## Calculated electron affinity, ionisation energy and band gap of films that contain germanium

We consider 11 films that contain germanium. Their electron affinity, ionisation energy and band gap, given in the table, are results of r2SCAN calculations carried out in VASP 6.6.1. Before these calculations, the structures were relaxed with a different method, PBEsol.

```
crystal	crystal structure	film	electron affinity (eV)	ionisation energy (eV)	band gap (eV)
SiGeSn(100)	C2/m	12.4 Å, H-capped	3.841	4.527	0.686
TiGeO4(001)	P-42_1m	11.8 Å	4.111	6.170	2.060
SiGeN2O(010)	Cm	7.5 Å	4.624	6.732	2.108
Ge3Sn(001)	C2/m	14.3 Å, H-capped	3.964	4.209	0.246
Ge15P2N18(0001)	–	8 Å, P at the surface	4.693	6.023	1.330
Ge5Te4S(010)	Cm	8.2 Å	4.003	4.779	0.777
Si3GeC2(100)	Imm2	8.0 Å	5.004	5.369	0.366
MgGeO3(001)	C2/c	10.2 Å	3.413	6.662	3.249
Ge3N4(0001)	–	8 Å, N at the surface	5.111	6.220	1.109
MgGeN2(11-20)	P3m1	9.6 Å	3.873	5.014	1.141
GeS2(110)	I-42d	13.8 Å	4.595	6.920	2.325
```

On the whole, crystals with a larger band gap also have a higher ionisation energy. The tendency does not hold in every case. Compare Ge15P2N18(0001) and Ge3N4(0001): the former has the larger band gap (1.330 eV against 1.109 eV), but its ionisation energy is lower (6.023 eV against 6.220 eV). A second exception is found in Ge5Te4S(010) and Si3GeC2(100): Ge5Te4S(010) has the larger band gap (0.777 eV against 0.366 eV), yet its ionisation energy of 4.779 eV is lower than that of Si3GeC2(100), which is 5.369 eV. If we separate the 3 crystals that contain oxygen from the rest, we find a mean band gap of 2.472 eV for them and of 0.998 eV for the others.